Using PBE+U in VASP, we calculated the lattice parameter a and band gap on the k-point mesh of 12 crystals of space group Cccm that contain oxygen, and the results are listed below. Gaps under 0.1 eV are given as zero.

| crystal | a (Å) | gap on the k-point mesh (eV) |
|---|---|---|
| KNaMnO2 | 9.46 | 1.5 |
| KFeAgO2 | 9.77 | 0.2 |
| RbCoAgO2 | 9.65 | 0.2 |
| RbLiNiO2 | 9.28 | 2.5 |
| CsNaMnO2 | 9.92 | 1.8 |
| RbK3Ni2O4 | 10.01 | 1.2 |
| KNaNiO2 | 9.41 | 1.6 |
| RbNiAgO2 | 9.51 | 0.0 |
| RbTlNiO2 | 10.02 | 0.0 |
| BaFeBO4 | 9.28 | 3.2 |
| CsTlCoO2 | 10.25 | 0.0 |
| KNaCoO2 | 9.34 | 1.4 |

Crystals with a larger lattice parameter a tend to have a smaller band gap on the k-point mesh, though there are exceptions. Counterexample: RbK3Ni2O4, lattice parameter a 10.01 Å, band gap on the k-point mesh 1.2 eV, against RbNiAgO2, lattice parameter a 9.51 Å, band gap on the k-point mesh 0.0 eV. The lattice parameter a is larger for RbK3Ni2O4, the band gap on the k-point mesh larger.